Table of bulk modulus and mean nearest-neighbour distance for crystals of three elements

Calculations with r2SCAN in VASP supply the bulk modulus and mean nearest-neighbour distance of the 7 crystals of three elements shown below.

| crystal | structure | bulk modulus (GPa) | mean nearest-neighbour distance (Å) |
|---|---|---|---|
| YIn3N4 | Pm-3m | 174.87 | 2.366 |
| AlIn3P4 | P-43m | 73.62 | 2.451 |
| Ga3AlN4 | P-43m | 200.56 | 1.914 |
| AlIn2Sb3 | C222_1 | 47.50 | 2.734 |
| Ga4SbAs3 | P6_3mc | 66.75 | 2.482 |
| CdHg3Te4 | P-43m | 39.81 | 2.844 |
| CsGeI3 | cubic perovskite | 20.50 | 3.210 |

At the upper end of the range in bulk modulus stands Ga3AlN4, with 200.56 GPa. At the lower end stands CsGeI3, with 20.50 GPa. In this table the order by mean nearest-neighbour distance is, for every crystal, the inverse of the order by bulk modulus.